Density of states near the Fermi level and work function of films that contain molybdenum

This table holds density of states near the Fermi level and work function for 10 films that contain molybdenum. The values come from PBE calculations in VASP 6.6.1. Geometries were relaxed with LDA in a preceding step.

| crystal | crystal structure | film | DOS within 0.2 eV of the Fermi level (states/eV per atom) | work function (eV) |
|---|---|---|---|---|
| NiMo2B2(010) | Immm | 4.5 Å | 0.31 | 5.0 |
| Mo2P2O(0001) | R-3m | 6.2 Å | 0.95 | 4.8 |
| MoP(10-10) | NiAs type | 8.3 Å | 0.65 | 4.8 |
| TiMo(010) | Cmmm | 11.5 Å | 1.12 | 4.6 |
| MoSiGe(100) | Pmn2_1 | 10.1 Å | 0.25 | 4.6 |
| Al6CuIrMo(100) | I4mm | 8.0 Å | 0.49 | 4.3 |
| NbMoAs2(100) | Imm2 | 6.7 Å | 0.88 | 4.3 |
| WMoSi4(110) | P4/mmm | 9.0 Å | 0.44 | 4.3 |
| Ta5W7Mo2(100) | – | 11 Å, Mo at the surface | 1.24 | 4.1 |
| Mo2N(10-11) | R-3m | 7.3 Å | 0.63 | 3.9 |

Across these entries, work function and density of states near the Fermi level vary without a clear connection. The work function is largest for NiMo2B2(010) (5.0 eV) and smallest for Mo2N(10-11) (3.9 eV).